## Calculated bulk modulus and Poisson's ratio for crystals of space group P1

Computed values of the bulk modulus and Poisson's ratio are given for 13 crystals of space group P1. We used PET-MAD-S 1.6+D3(BJ) within UPET.

| crystal | bulk modulus (GPa) | Poisson's ratio |
|---|---|---|
| TaNb2VO10 | 131.1 | 0.3341 |
| Al4Cu4TeSe3S4 | 74.8 | 0.3199 |
| Zr2Zn4SiGeN8 | 169.3 | 0.3167 |
| Al4Cu4Te3SeS4 | 69.8 | 0.3134 |
| Rb4B4Se5S7 | 22.0 | 0.2989 |
| ZrSn3Se3S5 | 35.9 | 0.2640 |
| ScAl3B2N6 | 237.5 | 0.2634 |
| Ti2Br3Cl5 | 13.4 | 0.2608 |
| Zr2Br3Cl5 | 12.0 | 0.2583 |
| GeSnTeS3 | 21.9 | 0.2542 |
| Zr2Br5Cl3 | 12.4 | 0.2501 |
| ZrHfBr3Cl5 | 11.7 | 0.2501 |
| ZrHfBr7Cl | 12.5 | 0.2454 |

In most cases, the crystals with a higher Poisson's ratio also have a higher bulk modulus. Compare Al4Cu4TeSe3S4 with ScAl3B2N6. The Poisson's ratio is higher for Al4Cu4TeSe3S4 (0.3199 against 0.2634). The bulk modulus is lower for Al4Cu4TeSe3S4 (74.8 GPa against 237.5 GPa). We separate the 5 crystals that contain bromine from the rest. Their mean Poisson's ratio is 0.2529, against 0.2956 for the others.